None of the values below were measured. The longitudinal speed of sound, elastic constant C13 and minimum optical phonon frequency of these 17 crystals that contain tantalum were calculated with PET-OMat-S in UPET. Mean atomic mass comes straight from the formula rather than from the calculations.

| crystal | structure | longitudinal speed of sound (km/s) | C13 (GPa) | mean atomic mass (u) | min. optical phonon at Γ (cm⁻¹) |
|---|---|---|---|---|---|
| TiTaAl2 | P4/mmm | 5.572 | 97 | 70.70 | 128.05 |
| Zr2TaWN2 | P4mm | 4.408 | 100 | 95.88 | 64.57 |
| TaNbCo12Mo2 | P-6m2 | 6.055 | 122 | 73.31 | 101.44 |
| Ti2TaAlRu4 | P4/mmm | 6.005 | 122 | 88.49 | 130.17 |
| Ta7Cu6 | R-3m | 4.438 | 123 | 126.76 | 67.33 |
| Ta3Nb5P8 | P3m1 | 6.572 | 131 | 78.45 | 56.04 |
| Ti2Ta2Co5Ni | P4mm | 5.108 | 133 | 81.10 | 54.40 |
| Ta3NbC2 | P3m1 | 5.329 | 137 | 109.96 | 54.60 |
| TaAlCoNi | P4mm | 5.364 | 144 | 81.39 | 134.42 |
| Ta2NbC3 | P-62m | 6.316 | 146 | 81.81 | 117.33 |
| Ta2Nb3N5 | P-6m2 | 7.622 | 148 | 71.07 | 84.50 |
| Ta2NbP3 | P-3m1 | 5.408 | 149 | 91.29 | 56.22 |
| TiTaNb2N4 | P4mm | 6.973 | 161 | 58.83 | 80.85 |
| Ta5Mo3 | R32 | 4.728 | 173 | 149.07 | 82.67 |
| TaVRh2 | P4/mmm | 5.263 | 173 | 109.43 | 106.06 |
| Ta2VC3 | P-3m1 | 6.819 | 187 | 74.81 | 91.70 |
| ZrTa5C6 | P-3m1 | 6.457 | 191 | 89.00 | 71.78 |

By and large, the higher the mean atomic mass, the lower the longitudinal speed of sound. The tendency has exceptions, among them Ta3Nb5P8 and TiTaAl2. Although the mean atomic mass of Ta3Nb5P8 is higher, at 78.45 u against 70.70 u, its longitudinal speed of sound is higher: 6.572 km/s against 5.572 km/s. Ta2Nb3N5 tops the list for longitudinal speed of sound with 7.622 km/s, while Zr2TaWN2 comes last with 4.408 km/s.